The table below collects the band gap and effective electron mass of 12 crystals that contain oxygen, all of them calculated with RPBE in GPAW. The geometries on which these values rest were obtained earlier by relaxation with PBEsol.

```
crystal              band gap (eV)  electron mass (mₑ)
NbAgSO2 (Ima2)                1.13               1.697
Sr2VGaO6 (Fm-3m)              1.48               1.592
TiGeO4 (P-42_1m)              1.61               1.451
Li2O (antifluorite)           5.14               0.519
Si2As3PO14 (P1)               2.70               0.497
KCaZrNbO6 (F-43m)             2.46               0.493
ZnBe3O4 (Amm2)                3.73               0.465
HfGeO4 (P-42_1m)              2.68               0.445
ZrSi2GeO8 (I-4m2)             1.61               0.394
Cd2Ag2AsPO8 (Amm2)            0.62               0.310
AlGaIn2O6 (R3)                2.30               0.234
GeSnO4 (P-42_1m)              1.11               0.198
```

No clear connection between the effective electron mass and the band gap can be made out in this table. Of the crystals listed, NbAgSO2 has the largest effective electron mass, 1.697 mₑ, and GeSnO4 the smallest, at 0.198 mₑ.